Computed effective electron mass, elastic constant C12, elastic constant C44 and elastic constant C11 for crystals that contain barium

The data set covers 11 crystals that contain barium. For each of them it gives the effective electron mass, elastic constant C12, elastic constant C44 and elastic constant C11, calculated with PBEsol using the unnamed code.

| crystal | structure | electron mass (mₑ) | C12 (GPa) | C44 (GPa) | C11 (GPa) |
|---|---|---|---|---|---|
| BaHgS2 | R-3m | 0.41 | 20 | 1.10 | 30.1 |
| BaReF6 | R-3m | 3.72 | 41 | 19.45 | 82.5 |
| Ba3SnO5 | I4/mcm | 0.42 | 33 | 44.48 | 105.8 |
| BaSc2B2O7 | R32 | 0.63 | 55 | 7.16 | 115.5 |
| BaYSe2F | P4/mmm | 0.31 | 30 | 19.20 | 128.5 |
| Ba3Bi2O6 | I4/mmm | 0.61 | 42 | 16.10 | 170.9 |
| BaSrHfSnO6 | P4/nmm | 0.31 | 113 | 87.91 | 289.2 |
| Ba2AlSbO6 | P4/mmm | 0.23 | 96 | 122.79 | 291.9 |
| Ba3ZrHf2O9 | P-3m1 | 0.48 | 95 | 114.41 | 299.3 |
| BaSrHfTiO6 | P4_2/mmc | 0.61 | 117 | 100.51 | 321.3 |
| BaCaHf2O6 | P4/mmm | 0.47 | 83 | 61.29 | 353.7 |

A higher elastic constant C12 usually goes with a higher elastic constant C11 in this table, with some exceptions. Not every pair follows this. BaSrHfSnO6 has a higher elastic constant C12 than BaCaHf2O6, 113 GPa against 83 GPa, yet its elastic constant C11 is lower: 289.2 GPa against 353.7 GPa. The highest elastic constant C12 in the table belongs to BaSrHfTiO6, at 117 GPa, and the lowest to BaHgS2, at 20 GPa. Of the entries, 4 contain hafnium. Their mean elastic constant C12 is 102 GPa, while the remaining crystals average 45 GPa.

These results say nothing about whether each crystal can be made. A number of them exist only on paper.